# Densities of states near the Fermi level for a set of crystals that contain carbon

The table below lists the densities of states near the Fermi level of 8 crystals that contain carbon, calculated with PBEsol in CP2K 2026.2. The crystal structures used in these calculations had previously been relaxed with PBE. It should be kept in mind that the mean atomic mass follows from the formula and is therefore not an outcome of the calculations.

```
crystal           DOS within 0.2 eV of the Fermi level (states/eV per atom)  mean atomic mass (u)
Ta6C2N (P312)                                                         0.309                 124.9
Hf5CN4 (R-3m)                                                         0.286                  96.0
TaGaGeC (P3m1)                                                        0.417                  83.8
Ta2Nb2CN3 (P3m1)                                                      0.261                  75.2
WSiC2 (P6_3mc)                                                        0.461                  59.0
Nb4CN3 (Pm-3m)                                                        0.466                  53.2
CeB2C2 (P4/mbm)                                                       0.862                  37.2
Si4GeC3 (Cm)                                                          0.139                  27.6
```

Of the crystals in the table, CeB2C2 has the highest density of states near the Fermi level (0.862 states/eV per atom) and Si4GeC3 the lowest (0.139 states/eV per atom). Within this table, the density of states near the Fermi level and the mean atomic mass show no clear relation to each other.